Films that contain lead: ionisation energy and band gap

Consider 9 films that contain lead. For each of them, ionisation energy and band gap were calculated with LDA, using GPAW 26.7.0, and the results are collected in the table. The crystal structures used here had previously been relaxed with PBEsol.

```
crystal,crystal structure,film,ionisation energy (eV),band gap (eV)
WPbO4(001),I4_1/a,11.9 Å,7.4,2.84
PbCl2(010),Pnma,6.7 Å,7.2,2.58
ZrTiPb2O6(010),Amm2,4.0 Å,5.2,1.11
SiGePbC(11-20),R3m,3.8 Å,4.9,0.79
Pb2SeS(110),P4mm,9.2 Å,4.6,0.73
PbTe(001),rock salt,9.7 Å,4.8,0.71
Cd3Ge5Pb2N10(11-20),–,"8 Å, Pb at the surface",5.0,0.50
Sn2PbTe3(001),–,"10 Å, Sn at the surface",4.4,0.37
SnPbTe2(110),–,"10 Å, Sn at the surface",4.3,0.23
```

As a rule, though not without exceptions, a higher ionisation energy goes together with a larger band gap in this table. Cd3Ge5Pb2N10(11-20) runs against this trend. Its ionisation energy is higher than that of Pb2SeS(110) (5.0 eV against 4.6 eV), yet its band gap is smaller (0.50 eV against 0.73 eV).